**Table of maximum atomic spin moment and surface energy for films that contain oxygen**

For 7 films that contain oxygen, the maximum atomic spin moment and surface energy below were calculated with PBE using VASP.

```
crystal,crystal structure,film,max. spin moment of an atom (μB),surface energy (J/m²)
Sr2NiWO6(100),I4/m,11.2 Å,1.5,1.017
LiMnAsO4(100),I-4,7.5 Å,4.4,0.512
Na2CoSnO4(010),C2/m,7.9 Å,2.6,0.845
Fe2TeO6(001),P4_2/mnm,13.4 Å,3.7,0.859
GdScO3(100),Pnma,5.8 Å,6.8,1.116
Sr2NiMoO6(100),I4/m,11.1 Å,1.5,0.905
MnO(001),rock salt,13.3 Å,4.4,0.514
```

Across these crystals, maximum atomic spin moment and surface energy vary without a clear connection.